Tabulated are calculated refractive index at 193 nm and band gap (r2SCAN+rVV10, VASP 6.6.1) for 15 crystals that contain sulfur. Unlike the other columns, the mean atomic mass is fixed by the formula alone.

<table>
<tr><th>crystal</th><th>structure</th><th>refractive index at 193 nm</th><th>band gap (eV)</th><th>mean atomic mass (u)</th></tr>
<tr><td>ZrS2</td><td>CdI2 type</td><td>2.123</td><td>1.173</td><td>52</td></tr>
<tr><td>Ga2TeS2</td><td>I4_1md</td><td>2.035</td><td>2.424</td><td>66</td></tr>
<tr><td>CdHg3S4</td><td>Pm-3m</td><td>1.215</td><td>0.000</td><td>105</td></tr>
<tr><td>AlGaTeS2</td><td>Imm2</td><td>2.086</td><td>2.332</td><td>58</td></tr>
<tr><td>SnS2</td><td>P6_3mc</td><td>2.428</td><td>1.555</td><td>61</td></tr>
<tr><td>PdGeS3</td><td>C2/m</td><td>2.214</td><td>1.315</td><td>55</td></tr>
<tr><td>CaAg2S2</td><td>P-3m1</td><td>2.131</td><td>1.240</td><td>64</td></tr>
<tr><td>PbS</td><td>Cmcm</td><td>1.237</td><td>1.338</td><td>120</td></tr>
<tr><td>HfS2</td><td>P6_3/mmc</td><td>2.532</td><td>0.411</td><td>81</td></tr>
<tr><td>Cd3HgS4</td><td>Pm-3m</td><td>1.487</td><td>0.000</td><td>83</td></tr>
<tr><td>SnS</td><td>Cmcm</td><td>1.260</td><td>0.304</td><td>75</td></tr>
<tr><td>AgAuS2</td><td>C2/m</td><td>1.899</td><td>0.000</td><td>92</td></tr>
<tr><td>CdS</td><td>rock salt</td><td>1.616</td><td>0.714</td><td>72</td></tr>
<tr><td>CdHgS2</td><td>P4/mmm</td><td>1.333</td><td>0.000</td><td>94</td></tr>
<tr><td>HgS</td><td>rock salt</td><td>1.092</td><td>0.000</td><td>116</td></tr>
</table>

Where the mean atomic mass is higher, the refractive index at 193 nm is usually lower. An exception is HfS2: its mean atomic mass is higher than that of AlGaTeS2 (81 u against 58 u), yet its refractive index at 193 nm is higher (2.532 against 2.086).

SnS2 likewise departs from the trend relative to ZrS2, combining a higher mean atomic mass (61 u vs. 52 u) with a higher refractive index at 193 nm (2.428 vs. 2.123). The refractive index at 193 nm is highest for HfS2, at 2.532, and lowest for HgS, at 1.092.